### Calculated work function and density of states near the Fermi level for a set of films with (10-10) faces

Here are the calculated work function and density of states near the Fermi level for 12 films with (10-10) faces, obtained with r2SCAN+rVV10 in VASP. Structure relaxation was done earlier, with r2SCAN.

```
crystal          crystal structure    film  work function (eV)  DOS within 0.2 eV of the Fermi level (states/eV per atom)
IrRu(10-10)                  P-3m1   7.0 Å                5.22                                                       1.15
NbMo2(10-10)                 P-3m1  15.5 Å                4.06                                                       0.67
NiSe(10-10)              NiAs type  15.8 Å                5.24                                                       0.63
RhPb(10-10)                 P6/mmm  11.4 Å                4.16                                                       0.58
FePdTe2(10-10)               P-3m1  10.3 Å                4.97                                                       0.56
NiAs(10-10)              NiAs type  15.6 Å                5.07                                                       0.52
ZrTi2N3(10-10)               P-3m1  10.6 Å                4.09                                                       0.45
NbN(10-10)               NiAs type  10.1 Å                4.09                                                       0.38
TaN(10-10)                   P-62m  16.5 Å                4.67                                                       0.22
RhB(10-10)               NiAs type   8.7 Å                4.36                                                       0.22
Pd6Si2Ge(10-10)              P-62m  22.7 Å                4.75                                                       0.20
AlP(10-10)               NiAs type  12.4 Å                5.90                                                       0.14
```

The density of states near the Fermi level does not follow the work function in any clear way in this set.